## Effective hole mass and band gap of crystals that contain sulfur

The table below lists the effective hole mass and band gap of 6 crystals that contain sulfur. All values were calculated with PBEsol in GPAW 26.7.0.

```
crystal,hole mass (mₑ),band gap (eV)
Al2Ag2Se3S (C2),0.42,1.278
MgS2 (Pa-3),0.82,2.302
Zn6SeS5 (P3m1),0.41,1.575
GaIn3S4 (Pm),0.40,1.082
Zn3SiGe2C3S3 (P31c),0.50,1.380
Mg5Cd3S8 (Cmm2),0.58,2.215
```

On the whole, the effective hole mass tends to be larger where the band gap is larger. Zn6SeS5 departs from this tendency: its band gap is larger than that of Al2Ag2Se3S (1.575 eV against 1.278 eV), yet its effective hole mass is smaller (0.41 mₑ against 0.42 mₑ).